The table below lists the maximum gap near the Fermi level and change in volume per atom of 11 point defects in crystals that contain oxygen, calculated with PBEsol in Quantum ESPRESSO.

```
crystal    crystal structure                                                             defect  max. gap near the Fermi level (eV)  change in volume (%)
SnO2                P4_2/mnm                                         Zr-doped, cell of 24 atoms                               1.413                  0.72
BaCO3                   C2/m                                                            16.7% B                               4.170                  0.80
HfSnO4                  Cmmm                       25% F, +3% biaxial strain in the (001) plane                               1.658                  6.82
Bi2SeO2               I4/mmm                                          F-doped, cell of 25 atoms                               0.453                  1.01
WO3                   P4/nmm  Nb-doped, −1% biaxial strain in the (001) plane, cell of 32 atoms                               0.852                  0.56
ZrHfSi2O8              I-4m2                                                             25% Ga                               5.101                  2.87
Na2PHO4                 P2_1                                         Cl-doped, cell of 32 atoms                               2.067                  6.89
AlBiO3                   R3c                                                             25% Sn                               2.634                  6.18
SiGeO4                    Cm                                                            16.7% B                               4.166                 −4.24
ZnAl2O4               spinel                                                           12.5% Ga                               3.694                  0.91
ZrTiPb2O6               Amm2                                                            16.7% N                               1.837                  1.77
```

No clear link between the maximum gap near the Fermi level and the change in volume per atom shows up in these results. With a maximum gap near the Fermi level of 4.170 eV, BaCO3 with 16.7% B is very close to SiGeO4 with 16.7% B at 4.166 eV. In change in volume per atom, however, the two are well apart, at 0.80 % and −4.24 %.